### Point defects in crystals that contain aluminium, with computed outward shift of the neighbours and maximum shift of a host atom

The following values of outward shift of the neighbours and maximum shift of a host atom were computed for 11 point defects in crystals that contain aluminium. All calculations were performed with GFN1-xTB in tblite.

| crystal | crystal structure | defect | mean outward shift of neighbours (Å) | max. shift of a host atom (Å) |
|---|---|---|---|---|
| Al2Ga3InAs4P2 | P1 | P-on-As antisite (site 4 of 8), cell of 24 atoms | −0.04 | 0.1 |
| AlGa2As3 | Cm | Al vacancy (site 1 of 2), cell of 23 atoms | −0.08 | 0.1 |
| Ga3AlAs4 | P-4m2 | Ga vacancy (site 2 of 2), +1% biaxial strain in the (001) plane, cell of 31 atoms | −0.13 | 0.1 |
| Al3AsP2 | Imm2 | Al vacancy (next to 2 As and 2 P), cell of 29 atoms | −0.09 | 0.2 |
| Al2AsP | P3m1 | P-on-Al antisite (site 3 of 6), cell of 48 atoms | 0.13 | 0.2 |
| GaAl3As4 | Cm | Al vacancy (site 3 of 3), cell of 31 atoms | −0.18 | 0.2 |
| AlGa4As5 | R3m | Ga vacancy (site 4 of 4), cell of 39 atoms | −0.16 | 0.2 |
| AlInP2 | P-4m2 | P-on-In antisite, cell of 32 atoms | −0.24 | 0.3 |
| Al4SbAs2P | R3m | As vacancy (site 1 of 2), cell of 31 atoms | −0.54 | 0.7 |
| Al2Ga2SbAs3 | Amm2 | As vacancy (site 2 of 2), cell of 47 atoms | −0.52 | 0.7 |
| Al3Ga2SbAs4 | R3m | As vacancy (site 2 of 4), cell of 29 atoms | −0.52 | 1.0 |

Of the crystals listed, the P-on-Al antisite in Al2AsP has the largest outward shift of the neighbours (0.13 Å), while the As vacancy in Al4SbAs2P has the smallest outward shift of the neighbours (−0.54 Å). A tendency can be seen in the table: where the outward shift of the neighbours is larger, the maximum shift of a host atom is usually smaller. If the P-on-Al antisite in Al2AsP is compared with the Ga vacancy in Ga3AlAs4, the tendency is seen to be reversed. The outward shift of the neighbours of the P-on-Al antisite in Al2AsP (0.13 Å) is larger than that of the Ga vacancy in Ga3AlAs4 (−0.13 Å), whereas its maximum shift of a host atom (0.2 Å) is larger than that of the Ga vacancy in Ga3AlAs4 (0.1 Å). The 3 crystals that contain antimony have a mean outward shift of the neighbours of −0.53 Å, whereas the mean for the others is −0.10 Å.